**Computed change in volume per atom and distance to the site's neighbours of selected point defects in crystals that contain oxygen**

The table lists the change in volume per atom and distance to the site's neighbours of 10 point defects in crystals that contain oxygen, calculated with MACE-MPA-0+D3(BJ) in MACE.

| crystal | crystal structure | defect | change in volume (%) | mean distance to neighbours (Å) |
|---|---|---|---|---|
| SnO2 | Pbcn | 12.5% Mn | −2.692 | 1.9537 |
| In4SiGe3O14 | R-3m | Sn-doped, cell of 44 atoms | 2.137 | 2.0677 |
| LaYTa2O8 | P2 | W-doped, cell of 24 atoms | −0.092 | 2.0272 |
| Mg2ZnO3 | P-3m1 | Na-doped, cell of 24 atoms | 1.867 | 2.2273 |
| MgWO4 | P2/c | Se-doped, cell of 24 atoms | 10.703 | 2.3648 |
| HfTiO4 | Cm | Pd-doped, cell of 48 atoms | 0.495 | 2.0564 |
| MgZn2O3 | P2_1/m | Al-doped, cell of 24 atoms | 0.181 | 1.9683 |
| In2Ge2O7 | C2/m | 10% Si | −1.178 | 1.6443 |
| TiO2 | Imma | 5% N, +3% biaxial strain in the (100) plane | 0.371 | 1.9171 |
| Zn3CdO4 | P3m1 | 16.7% Ga, +0.75% biaxial strain in the (0001) plane | 0.467 | 1.9586 |

The change in volume per atom ranges from −2.692 % for SnO2 with 12.5% Mn to 10.703 % for Se-doped MgWO4. Crystals with a larger distance to the site's neighbours mostly have a larger change in volume per atom as well. The tendency does not hold for W-doped LaYTa2O8 and TiO2 with 5% N. Although the distance to the site's neighbours of W-doped LaYTa2O8 is larger (2.0272 Å against 1.9171 Å), its change in volume per atom is smaller (−0.092 % against 0.371 %). Grouping the crystals shows that the 3 which contain magnesium reach a mean change in volume per atom of 4.250 %, against −0.070 % for the others.